Computed volume per atom, Fermi velocity and density, crystals of space group Fm-3m

Listed below are 6 crystals of space group Fm-3m with their volume per atom, Fermi velocity and density. All values were calculated with PBE, using VASP.

```json
[
  {"crystal": "Li3In", "volume per atom (Å³)": 18.5, "mean Fermi velocity (×10⁵ m/s)": 8.44, "density (g/cm³)": 3.0},
  {"crystal": "Al3Au", "volume per atom (Å³)": 17.3, "mean Fermi velocity (×10⁵ m/s)": 9.94, "density (g/cm³)": 6.7},
  {"crystal": "NbFe3", "volume per atom (Å³)": 12.8, "mean Fermi velocity (×10⁵ m/s)": 3.31, "density (g/cm³)": 8.4},
  {"crystal": "Ni3Au", "volume per atom (Å³)": 12.8, "mean Fermi velocity (×10⁵ m/s)": 2.19, "density (g/cm³)": 12.1},
  {"crystal": "Ni3Pt", "volume per atom (Å³)": 12.3, "mean Fermi velocity (×10⁵ m/s)": 2.30, "density (g/cm³)": 12.5},
  {"crystal": "Os3Si", "volume per atom (Å³)": 14.2, "mean Fermi velocity (×10⁵ m/s)": 2.72, "density (g/cm³)": 17.6}
]
```

- Of the crystals listed, Li3In has the largest volume per atom (18.5 Å³). The smallest belongs to Ni3Pt (12.3 Å³).
- As a rule, though with exceptions, a crystal with a higher Fermi velocity here also has a larger volume per atom.
- Al3Au goes against this. Its Fermi velocity is higher than that of Li3In (9.94 ×10⁵ m/s against 8.44 ×10⁵ m/s), yet its volume per atom is smaller (17.3 Å³ against 18.5 Å³).